Crystals of two elements: minimum direct gaps

For 6 crystals of two elements, the minimum direct gaps were calculated with PBE, using FLEUR, and the results are collected in the table. The structures used here had been relaxed beforehand with a different method, LDA. Mean atomic masses were worked out from the formulas and do not depend on the method of calculation.

```
crystal            mean atomic mass (u)  minimum direct gap (eV)
SnC (wurtzite)                     65.4                    1.110
ZrO2 (fluorite)                    41.1                    3.977
KF (rock salt)                     29.0                    6.795
SiC (wurtzite)                     20.0                    4.016
SiC (P6_3mc)                       20.0                    3.354
LiF (zinc blende)                  13.0                    8.275
```

As a rule, where the minimum direct gap is larger, the mean atomic mass is lower. Compare KF with SiC (P6_3mc): although KF has the larger minimum direct gap, 6.795 eV as opposed to 3.354 eV, its mean atomic mass (29.0 u) is higher than that of SiC (P6_3mc) (20.0 u). Although ZrO2 (3.977 eV) and SiC (wurtzite) (4.016 eV) hardly differ in minimum direct gap, the mean atomic mass is 41.1 u for the first and 20.0 u for the second. Averaged over the 3 crystals that contain carbon, the minimum direct gap is 2.827 eV, and over the remaining ones it is 6.349 eV. The minimum direct gap spans from 1.110 eV for SnC to 8.275 eV for LiF.